### Computed bulk modulus, density and formation energy for crystals that contain carbon

This table holds bulk modulus, density and formation energy for 20 crystals that contain carbon, all calculated in UPET at the PET-MAD-S 1.6 level.

| crystal | bulk modulus (GPa) | density (g/cm³) | formation energy (eV/atom) |
|---|---|---|---|
| ZrGeSn3C3 (R3m) | 106.54 | 6.107 | 0.56 |
| Ge2SnC3 (Cm) | 162.54 | 6.239 | 0.53 |
| Si4SnPbC4 (P3m1) | 82.73 | 5.446 | 0.28 |
| Si8GeSn6C (Amm2) | 68.57 | 4.496 | 0.27 |
| Si9Ge2C (P3m1) | 92.40 | 2.982 | 0.19 |
| Si9GeC4 (Cm) | 132.96 | 3.169 | 0.18 |
| Si5PbC6 (Cm) | 194.22 | 5.037 | 0.09 |
| Ga2CS (P3m1) | 92.80 | 4.756 | -0.19 |
| V2PC (P4/mmm) | 220.43 | 5.219 | -0.24 |
| Li3AgB4C4 (P2/m) | 149.23 | 3.644 | -0.26 |
| NbAlC (R3m) | 161.18 | 5.760 | -0.30 |
| Ta3V7C6 (P-62m) | 242.36 | 9.676 | -0.33 |
| Ta3WC4 (C2/c) | 278.75 | 14.741 | -0.50 |
| Zr2Mo2C3N (R-3m) | 263.33 | 7.614 | -0.56 |
| Ta5AlC6 (Pmmm) | 273.70 | 12.779 | -0.62 |
| Y2Hf3PC4 (R3m) | 145.87 | 8.775 | -0.92 |
| HfTiCN (P3m1) | 234.73 | 9.556 | -1.36 |
| Hf2CN (P4/mmm) | 223.68 | 13.192 | -1.58 |
| ZrHfCN (Pm) | 210.35 | 9.935 | -1.59 |
| Ti3CN2 (P-3m1) | 251.92 | 5.192 | -1.71 |

Of all entries, Ta3WC4 shows the highest bulk modulus (278.75 GPa) and Si8GeSn6C the lowest (68.57 GPa). A higher formation energy generally goes with a lower bulk modulus, though not in every case. An exception: Ge2SnC3 has a higher formation energy than Ga2CS (0.53 eV/atom, -0.19 eV/atom), while its bulk modulus of 162.54 GPa is higher than the 92.80 GPa of Ga2CS.